The table lists 10 films that contain oxygen with their ionisation energy, electron affinity and minimum direct gap. All values were calculated with HSEsol in VASP. The crystal structures were relaxed beforehand with another method, PBE.

| crystal | crystal structure | film | ionisation energy (eV) | electron affinity (eV) | minimum direct gap (eV) |
|---|---|---|---|---|---|
| NaLaO2(110) | I4_1/amd | 6.8 Å | 4.63 | 1.477 | 3.2 |
| MgO(110) | rock salt | 4.5 Å | 5.50 | 2.908 | 2.6 |
| ZrTiO4(100) | I-4m2 | 3.9 Å | 8.35 | 3.161 | 5.5 |
| Al2O3(10-11) | R-3c | 4.0 Å | 8.36 | 3.381 | 5.1 |
| ZrGeO4(100) | I-4m2 | 5.8 Å | 7.61 | 3.524 | 4.2 |
| Zr2Sn3O10(110) | – | 7 Å, Zr at the surface | 7.10 | 3.792 | 3.3 |
| CeO2(111) | fluorite | 6.3 Å | 7.21 | 3.834 | 3.4 |
| CdPdO2(110) | Pmna | 3.5 Å | 6.51 | 4.599 | 1.9 |
| SiO2(0001) | P3_221 | 7.4 Å | 9.74 | 4.646 | 5.1 |
| In2O3(10-11) | R-3c | 9.2 Å | 7.82 | 5.673 | 2.1 |

Crystals with a higher ionisation energy mostly have a larger minimum direct gap as well. An exception to the trend: In2O3(10-11) has a higher ionisation energy than Zr2Sn3O10(110) (7.82 eV against 7.10 eV), but a smaller minimum direct gap (2.1 eV against 3.3 eV).

CdPdO2(110) and NaLaO2(110) also break the trend. CdPdO2(110) has the higher ionisation energy (6.51 eV against 4.63 eV), but its minimum direct gap is smaller (1.9 eV against 3.2 eV). The ionisation energy is highest for SiO2(0001) (9.74 eV) and lowest for NaLaO2(110) (4.63 eV).